Listed below are 9 crystals that contain scandium together with their mean nearest-neighbour distance and density of states near the Fermi level. These values were obtained from r2SCAN calculations in GPAW 26.7.0.

| crystal | mean nearest-neighbour distance (Å) | DOS within 0.2 eV of the Fermi level (states/eV per atom) |
|---|---|---|
| ScC2 (P6/mmm) | 1.89 | 0.33 |
| ScInO3 (cubic perovskite) | 2.17 | 0.39 |
| ScZn3B (Pm-3m) | 2.26 | 0.58 |
| Sc3InN (Pm-3m) | 2.41 | 0.47 |
| ScCl2 (fluorite) | 2.75 | 1.87 |
| Sc2Ga (P6_3/mmc) | 2.87 | 1.29 |
| YMgScOs (F-43m) | 2.98 | 0.65 |
| ScCd2 (cubic Laves) | 3.01 | 0.96 |
| MgSc (CsCl type) | 3.12 | 1.07 |

Of the crystals in the table, ScCl2 has the highest density of states near the Fermi level, at 1.87 states/eV per atom, and ScC2 has the lowest, at 0.33 states/eV per atom. The data indicate that mean nearest-neighbour distance and density of states near the Fermi level tend to increase together. A larger mean nearest-neighbour distance is mostly accompanied by a higher density of states near the Fermi level. The tendency is not followed by ScCd2 and ScCl2. Here ScCd2 has the larger mean nearest-neighbour distance, 3.01 Å compared with 2.75 Å, while its density of states near the Fermi level of 0.96 states/eV per atom is lower than the value of 1.87 states/eV per atom for ScCl2.